Fermi velocity, degree of spin polarisation near the Fermi level and maximum atomic spin moment in a set of crystals that contain manganese

To get a feel for how such data can be read, we start from a table of 17 crystals that contain manganese. Their Fermi velocity, degree of spin polarisation near the Fermi level and maximum atomic spin moment were calculated with LDA in Quantum ESPRESSO 7.5. The geometry of each crystal was taken from a previous relaxation, which used PBEsol as its method.

```
crystal    structure  mean Fermi velocity (×10⁵ m/s)  degree of spin polarisation (%)  max. spin moment of an atom (μB)
ScMnCoMo        P4mm                             1.7                            41.05                               0.7
ScZrMnCo        P4mm                             2.4                            53.93                               0.9
MnFeCoNi        Pmmm                             2.4                            37.47                               1.6
MnNi2Pt         R-3m                             2.4                            10.96                               1.7
MnFe       CsCl type                             3.0                            47.68                               1.7
MnFe3           R-3m                             2.6                            45.57                               2.0
NbMnAs2        P-3m1                             2.9                            17.82                               2.1
MnFe            Cmme                             2.4                            36.96                               2.1
VMnAs2         P-3m1                             2.5                            20.07                               2.2
MnCo       CsCl type                             2.7                            81.43                               2.5
MnNi3     Cu3Au type                             2.1                            16.24                               2.9
MnNi2Pt         Pmm2                             2.2                             0.07                               3.2
MnFeNiPt        P4mm                             3.1                            25.74                               3.2
MnCu2Sb      Heusler                             4.2                            47.11                               3.5
MnAlPt2      Heusler                             6.0                            20.71                               3.6
MnPd2Ge      Heusler                             5.3                            12.43                               3.7
MnPt2Sb      Heusler                             5.5                            14.19                               3.8
```

If we sort the table by Fermi velocity, MnAlPt2 comes out on top with 6.0 ×10⁵ m/s, and ScMnCoMo sits at the bottom with 1.7 ×10⁵ m/s. The Fermi velocity and the maximum atomic spin moment generally go up together here: where the Fermi velocity is higher, the maximum atomic spin moment is usually larger too. The comparison of MnFe (CsCl type) with MnNi2Pt (Pmm2) goes against the trend. Although MnFe (CsCl type) has the higher Fermi velocity of the two, 3.0 ×10⁵ m/s rather than 2.2 ×10⁵ m/s, its maximum atomic spin moment is smaller: 1.7 μB against 3.2 μB.